Calculations with BLYP in SIESTA yield the density and mean nearest-neighbour distance of 8 crystals of two elements, which the table collects. The mean atomic mass requires no calculation of the crystal. It follows from the formula alone.

| crystal | structure | density (g/cm³) | mean atomic mass (u) | mean nearest-neighbour distance (Å) |
|---|---|---|---|---|
| ZrN | rock salt | 6.923 | 52.62 | 2.3282 |
| HgS | P3_121 | 8.493 | 116.33 | 2.7508 |
| La3Sc | Imm2 | 5.310 | 115.42 | 3.5672 |
| ScN | rock salt | 4.126 | 29.48 | 2.2809 |
| CdS | rock salt | 5.466 | 72.23 | 2.7996 |
| SiC | wurtzite | 3.026 | 20.05 | 1.9223 |
| VN | WC type | 5.993 | 32.47 | 2.0929 |
| ScF3 | ReO3 type | 2.491 | 25.49 | 2.0405 |

A higher mean atomic mass is, for the most part, accompanied by a larger mean nearest-neighbour distance. The tendency does not hold for HgS and La3Sc. Although HgS has a higher mean atomic mass (116.33 u, compared with 115.42 u), its mean nearest-neighbour distance is smaller: 2.7508 Å against 3.5672 Å.